For 9 films that contain cobalt, the net spin moment per atom and density of states near the Fermi level were calculated with WC using GPAW. The results are given in the table. All crystal structures were relaxed beforehand with PBEsol.

```
crystal,crystal structure,film,net moment per atom (μB),DOS within 0.2 eV of the Fermi level (states/eV per atom)
Co3AgPd(001),–,"8 Å, Ag at the surface",1.1,1.096
FeCo(110),–,"8 Å, Fe at the surface",2.2,0.752
AlInCo4Cu2(001),–,"8 Å, In at the surface",0.6,0.976
AlCoCu(110),half-Heusler,5.8 Å,0.2,0.846
AlCo2Cu(001),–,"8 Å, Al at the surface",0.6,1.026
MnCo3(110),P4/mmm,3.9 Å,2.2,0.878
Co3Pd2(001),–,"8 Å, Pd at the surface",1.2,1.156
Co3CuPd(001),–,"8 Å, Cu at the surface",1.1,1.121
TiCoO3(0001),R-3,4.6 Å,0.6,0.394
```

Within this table, the net spin moment per atom cannot be inferred from the density of states near the Fermi level. The two show no clear trend. The 3 crystals that contain palladium have a mean density of states near the Fermi level of 1.124 states/eV per atom, compared with 0.812 states/eV per atom for the others.